# Computed maximum zone-centre phonon frequency without LO shift and bulk modulus across a set of crystals of space group Pm that contain arsenic

For each of 7 crystals of space group Pm that contain arsenic, the following table gives the maximum zone-centre phonon frequency without LO shift and bulk modulus as calculated with PBEsol in the unnamed code.

| crystal | max. phonon at Γ, no LO shift (cm⁻¹) | bulk modulus (GPa) |
|---|---|---|
| Al2AsP | 428 | 79.3 |
| Ga2In2As3N | 484 | 71.4 |
| Al2Ga4SbAs5 | 367 | 64.9 |
| Al6Sb3As2P | 393 | 62.9 |
| Ga6Sb3As2P | 329 | 60.2 |
| SbAs3 | 215 | 51.5 |
| In6Sb3As2P | 291 | 49.3 |

There is a general tendency for the maximum zone-centre phonon frequency without LO shift to be higher where the bulk modulus is higher. An exception is Al2AsP: its bulk modulus (79.3 GPa) is higher than that of Ga2In2As3N (71.4 GPa), yet its maximum zone-centre phonon frequency without LO shift, 428 cm⁻¹, is lower than that of Ga2In2As3N (484 cm⁻¹).